## Calculated defect formation energy and density of states near the Fermi level of point defects in crystals that contain silicon

This table summarises the defect formation energy and density of states near the Fermi level of 15 point defects in crystals that contain silicon. The values are not measured but were calculated with PBE in GPAW.

| crystal | crystal structure | defect | defect formation energy (eV) | DOS within 0.4 eV of the Fermi level (states/eV per atom) |
|---|---|---|---|---|
| Ta2W2Si7Ge | Imm2 | Si vacancy (site 2 of 7), cell of 23 atoms | 2.89 | 0.38 |
| La2SiGe | Amm2 | La vacancy (7-fold site), cell of 31 atoms | 2.82 | 0.80 |
| W3MoSi8 | Immm | Si vacancy (site 3 of 3), cell of 35 atoms | 2.51 | 0.30 |
| CoNiSi4 | P4/mmm | Ni vacancy, cell of 23 atoms | 2.49 | 0.25 |
| ZrCuSiAs | P4/nmm | As vacancy, cell of 31 atoms | 2.11 | 0.24 |
| NiPt3Si4 | I4mm | Pt vacancy (6-fold site), cell of 31 atoms | 2.06 | 0.27 |
| CoSi2 | fluorite | Co interstitial, cell of 25 atoms | 1.14 | 0.35 |
| TiNiSi2 | P4/mmm | Ni vacancy, cell of 31 atoms | 0.93 | 0.49 |
| Si3Ge5C4 | Pm | Si-on-C antisite (site 3 of 4), cell of 24 atoms | 0.75 | 0.07 |
| TiCoSi2Ge2 | R3m | Ti interstitial, cell of 25 atoms | 0.40 | 0.48 |
| Si2Ge2SnC | Imm2 | Si vacancy (next to 4 Ge), cell of 29 atoms | 0.00 | 0.20 |
| SiGe | P3m1 | Si-on-Ge antisite (next to 4 Ge), cell of 54 atoms | −0.02 | 0.03 |
| Si3Ge2SnC2 | P3m1 | Si-on-Ge antisite (3-fold site), cell of 32 atoms | −0.20 | 0.09 |
| Si3Ge3SnC | R3m | Si-on-C antisite, cell of 32 atoms | −0.87 | 0.05 |
| Si2GeC | Cm | C vacancy, +2% biaxial strain in the (10-10) plane, cell of 31 atoms | −2.80 | 0.17 |

The defect formation energy is highest for the Si vacancy in Ta2W2Si7Ge, at 2.89 eV, and lowest for the C vacancy in Si2GeC, at −2.80 eV. Crystals with a higher defect formation energy tend, on the whole, to have a higher density of states near the Fermi level as well. The Ni vacancy in CoNiSi4 departs from this tendency. Its defect formation energy is higher than that of the Ti interstitial in TiCoSi2Ge2 (2.49 eV against 0.40 eV), yet its density of states near the Fermi level is lower (0.25 states/eV per atom against 0.48 states/eV per atom). Another such case is that of the Si vacancy in W3MoSi8 and the Ni vacancy in TiNiSi2. The defect formation energy of the Si vacancy in W3MoSi8, 2.51 eV, is higher than that of the Ni vacancy in TiNiSi2, 0.93 eV, whereas the density of states near the Fermi level of the Si vacancy in W3MoSi8 (0.30 states/eV per atom) is lower than that of the Ni vacancy in TiNiSi2 (0.49 states/eV per atom). The 5 crystals that contain carbon have a mean defect formation energy of −0.62 eV, compared with 1.73 eV for the remainder. The energies quoted refer to neutral defects and to exchange of atoms with the pure elements.